Crystals of four elements: shear modulus, volume per atom and bulk modulus

Calculated values (SevenNet-l3i5, SevenNet) of the shear modulus, volume per atom and bulk modulus for 11 crystals of four elements follow. No calculation lies behind the mean atomic mass. The formula fixes it.

```
crystal      structure  shear modulus (GPa)  mean atomic mass (u)  volume per atom (Å³)  bulk modulus (GPa)
Zn4TeSe2S        P-42m                20.30                 72.39                 24.17               56.25
Ba6SiGeO10       I-42m                33.85                 60.26                 17.71               68.34
Al4CoNi2Pt      I4/mmm                35.30                 59.92                 12.73              160.35
ScNbSiGe        Pmc2_1                57.92                 59.64                 17.19              143.84
Sr2Li2AlSn      P6_3mc                13.44                 55.80                 28.33               24.76
NbVWSi6             P2                62.54                 55.13                 13.78              183.96
ZnCdSnO4          Imma                35.23                 51.50                 13.29              132.39
CoNiRu2Si8         R3m                24.27                 45.37                 13.93              160.91
Ca6SiGeO2       P4/mmm                37.90                 37.32                 21.17               69.96
Ta2NbSi9C12       P31m                91.78                 35.49                 11.35              191.91
Al5GaWO12           P1                90.36                 30.55                  9.54              196.94
```

The tendency is clear but not strict: a higher bulk modulus usually means a smaller volume per atom. Compare NbVWSi6 with Al4CoNi2Pt: bulk modulus 183.96 GPa against 160.35 GPa, volume per atom 13.78 Å³ against 12.73 Å³. The bulk modulus of NbVWSi6 is higher, yet its volume per atom is larger.